Computed formation energy and volume per atom of crystals of three elements

This table holds calculated formation energy and volume per atom for 14 crystals of three elements. The calculations used rev-vdW-DF2 and were run in VASP 6.6.1.

| crystal | structure | formation energy (eV/atom) | volume per atom (Å³) |
|---|---|---|---|
| Tl2HgC2 | P-3m1 | 1.655 | 18.8 |
| Sb5As3Se12 | Pm | −0.194 | 26.4 |
| PbSb2Te4 | R-3m | −0.198 | 33.2 |
| PtSbSe3 | C2/m | −0.207 | 23.0 |
| AgBS2 | Pmc2_1 | −0.245 | 19.1 |
| Bi4Te3Se3 | R3m | −0.319 | 31.7 |
| NbMoTe4 | P-6m2 | −0.339 | 25.9 |
| W3MoSe8 | Pmm2 | −0.585 | 20.6 |
| Ni3CuO4 | I4/mmm | −0.682 | 9.2 |
| Mg4Te3Se | P4mm | −0.880 | 28.9 |
| HfTaSe4 | P2/m | −1.047 | 23.1 |
| Ti4Se5S3 | P3m1 | −1.276 | 20.5 |
| MgZn3O4 | Cm | −1.535 | 12.2 |
| MoCl2O2 | Pmc2_1 | −1.618 | 23.9 |

The largest volume per atom in the table belongs to PbSb2Te4 (33.2 Å³), the smallest to Ni3CuO4 (9.2 Å³). There is no clear trend linking the volume per atom to the formation energy in these results.